Below are 11 point defects in crystals that contain sulfur with their distance to the site's neighbours, change in volume per atom and maximum gap near the Fermi level. All values were calculated with r2SCAN in VASP 6.6.1.

<table>
<tr><th>crystal</th><th>crystal structure</th><th>defect</th><th>mean distance to neighbours (Å)</th><th>change in volume (%)</th><th>max. gap near the Fermi level (eV)</th></tr>
<tr><td>ZnCd3Se2S2</td><td>Pmm2</td><td>25% As</td><td>2.58</td><td>1.224</td><td>0.874</td></tr>
<tr><td>BeAg2SnS4</td><td>I-4</td><td>Ge-doped, cell of 32 atoms</td><td>2.25</td><td>-1.761</td><td>1.523</td></tr>
<tr><td>ZnGaPS</td><td>R3m</td><td>N-doped, cell of 28 atoms</td><td>1.97</td><td>-3.524</td><td>2.117</td></tr>
<tr><td>SnS2</td><td>Fd-3m</td><td>12.5% Au</td><td>2.51</td><td>-0.988</td><td>0.520</td></tr>
<tr><td>ZnHgSeS</td><td>P3m1</td><td>Al-doped, cell of 36 atoms</td><td>2.40</td><td>1.227</td><td>0.615</td></tr>
<tr><td>MgPb2SeS2</td><td>Immm</td><td>Al-doped, cell of 30 atoms</td><td>2.57</td><td>-0.897</td><td>0.392</td></tr>
<tr><td>In2S3</td><td>R-3c</td><td>I-doped, cell of 30 atoms</td><td>3.15</td><td>4.634</td><td>0.711</td></tr>
<tr><td>MgS</td><td>wurtzite</td><td>2.78% As</td><td>2.60</td><td>0.620</td><td>2.459</td></tr>
<tr><td>Cd3HgS4</td><td>P-43m</td><td>Al-doped, cell of 32 atoms</td><td>2.29</td><td>-0.758</td><td>1.165</td></tr>
<tr><td>MgCd2S3</td><td>Pmn2_1</td><td>8.33% Sb</td><td>2.75</td><td>2.606</td><td>1.038</td></tr>
<tr><td>Cd6Se5S</td><td>R3</td><td>16.7% Ag</td><td>2.60</td><td>-1.625</td><td>0.975</td></tr>
</table>

The change in volume per atom is largest for I-doped In2S3, at 4.634 %, and smallest for N-doped ZnGaPS, at -3.524 %. On the whole, crystals with a larger distance to the site's neighbours also have a larger change in volume per atom, though not without exceptions. The trend breaks down for Cd6Se5S with 16.7% Ag and Al-doped ZnHgSeS. Although Cd6Se5S with 16.7% Ag has the larger distance to the site's neighbours of the two (2.60 Å and 2.40 Å), its change in volume per atom is smaller than that of Al-doped ZnHgSeS (-1.625 % and 1.227 %).